The table lists the lattice parameter a and density of 10 crystals of space group P-31c, calculated with r2SCAN in VASP.

```json
[
  {"crystal": "Ti2Te3", "a (Å)": 6.7965, "density (g/cm³)": 6.3},
  {"crystal": "SrGeTeS6", "a (Å)": 6.2738, "density (g/cm³)": 3.6},
  {"crystal": "LiGaPtCl6", "a (Å)": 6.1333, "density (g/cm³)": 4.4},
  {"crystal": "LiGaPdCl6", "a (Å)": 6.1330, "density (g/cm³)": 3.6},
  {"crystal": "LiGaNiCl6", "a (Å)": 6.0356, "density (g/cm³)": 3.4},
  {"crystal": "Ag5HgSbO6", "a (Å)": 5.9422, "density (g/cm³)": 8.4},
  {"crystal": "Ta6CN2", "a (Å)": 5.3294, "density (g/cm³)": 15.4},
  {"crystal": "LaCrTeO6", "a (Å)": 5.1693, "density (g/cm³)": 5.7},
  {"crystal": "LiGaPdF6", "a (Å)": 5.0657, "density (g/cm³)": 4.8},
  {"crystal": "LiGaPdH6", "a (Å)": 4.6166, "density (g/cm³)": 4.2}
]
```

Within this table, the lattice parameter a could not be predicted from the density. Grouping the crystals showed that the 5 that contain gallium had an average density of 4.1 g/cm³, while the remaining ones had an average of 7.9 g/cm³.